**Results for point defects in crystals that contain lanthanum: maximum shift of a host atom, defect formation energy and gap between filled and empty levels**

The following table holds the maximum shift of a host atom, defect formation energy and gap between filled and empty levels of 10 point defects in crystals that contain lanthanum. All values come from calculations with PBE in the unnamed plane-wave code.

| crystal | crystal structure | defect | max. shift of a host atom (Å) | defect formation energy (eV) | gap between filled and empty levels (eV) |
|---|---|---|---|---|---|
| LaCuO2 | R-3m | La-on-Cu antisite, cell of 32 atoms | 0.33 | 0.090 | 0.00 |
| LaSc3N4 | Cmmm | La vacancy, cell of 31 atoms | 0.16 | 6.192 | 0.00 |
| CsLaZnTe3 | Cmcm | Cs vacancy, cell of 35 atoms | 0.19 | 3.030 | 0.00 |
| La4BiSb3 | Pm-3m | La vacancy (next to 6 Sb), cell of 31 atoms | 0.05 | 5.419 | 0.00 |
| Ba2LaTaO6 | R-3 | Ba vacancy, cell of 29 atoms | 0.22 | 8.035 | 0.00 |
| La2Ti2O7 | Cmc2_1 | La vacancy (7-fold site), cell of 43 atoms | 0.48 | 12.497 | 0.10 |
| LaYNb2O8 | C2 | Nb interstitial, cell of 25 atoms | 0.28 | 2.833 | 0.19 |
| La4MgS6O | P6_3mc | S vacancy (5-fold site), cell of 23 atoms | 0.42 | 3.870 | 0.85 |
| LaScTa2O8 | Cm | O vacancy (site 4 of 8), cell of 23 atoms | 0.39 | 6.327 | 0.96 |
| LaSc2GaO6 | R3 | O interstitial, cell of 41 atoms | 0.79 | 1.155 | 4.04 |

The maximum shift of a host atom and the gap between filled and empty levels tend to move together: where the maximum shift of a host atom is larger, the gap between filled and empty levels is usually larger too. A comparison of the La vacancy in La2Ti2O7 and the O vacancy in LaScTa2O8 runs against this tendency. The La vacancy in La2Ti2O7 has the larger maximum shift of a host atom of the two (0.48 Å against 0.39 Å), while its gap between filled and empty levels (0.10 eV) is smaller than that of the O vacancy in LaScTa2O8 (0.96 eV). All defects carry no charge. Their energies assume that atoms are exchanged with the pure elements.